**Aluminium vacancies in crystals that contain arsenic: calculated maximum shift of a host atom, outward shift of the neighbours and defect formation energy**

The table lists the maximum shift of a host atom, outward shift of the neighbours and defect formation energy of 10 aluminium vacancies in crystals that contain arsenic, calculated with PET-OMat-S in UPET 0.3.1.

```
crystal     crystal structure                                                                 defect  max. shift of a host atom (Å)  mean outward shift of neighbours (Å)  defect formation energy (eV)
Al6Sb3AsP2               Pmm2                             Al vacancy (site 6 of 6), cell of 47 atoms                           0.46                                  -0.2                          2.84
AlGaIn2As4               Pmm2                                           Al vacancy, cell of 31 atoms                           0.29                                  -0.3                          3.35
Al4AsP3                 P-43m                                           Al vacancy, cell of 31 atoms                           0.23                                  -0.1                          4.94
Al4SbAs3                P-42m  Al vacancy, +1.5% biaxial strain in the (001) plane, cell of 63 atoms                           0.70                                  -0.3                          3.06
AlGaInAs3                P3m1                                           Al vacancy, cell of 23 atoms                           0.28                                  -0.1                          3.43
Al5AsP4                  Imm2                    Al vacancy (next to 1 As and 3 P), cell of 29 atoms                           0.26                                  -0.1                          4.93
Ca2Al3As3                P4mm                            Al vacancy (10-fold site), cell of 31 atoms                           0.85                                   0.1                          0.04
Al3GaAs3P                  Pm                            Al vacancy (next to 4 As), cell of 31 atoms                           0.24                                  -0.2                          3.83
Al2GaAs3                 P3m1                             Al vacancy (site 2 of 2), cell of 23 atoms                           0.28                                  -0.1                          3.68
Al2In4AsP5                 Pm                             Al vacancy (next to 4 P), cell of 23 atoms                           1.01                                   0.4                          3.42
```

Among these crystals, the maximum shift of a host atom is largest for the Al vacancy in Al2In4AsP5, at 1.01 Å, and smallest for the Al vacancy in Al4AsP3, at 0.23 Å. Crystals with a larger maximum shift of a host atom mostly have a lower defect formation energy. The Al vacancy in Al2In4AsP5 and the Al vacancy in Al6Sb3AsP2 run against this tendency. The maximum shift of a host atom is 1.01 Å for the Al vacancy in Al2In4AsP5 and 0.46 Å for the Al vacancy in Al6Sb3AsP2, but the defect formation energy of the Al vacancy in Al2In4AsP5, 3.42 eV, is higher than that of the Al vacancy in Al6Sb3AsP2, 2.84 eV. A mean maximum shift of a host atom of 0.27 Å is found for the 4 crystals that contain gallium, against 0.58 Å for the remaining ones.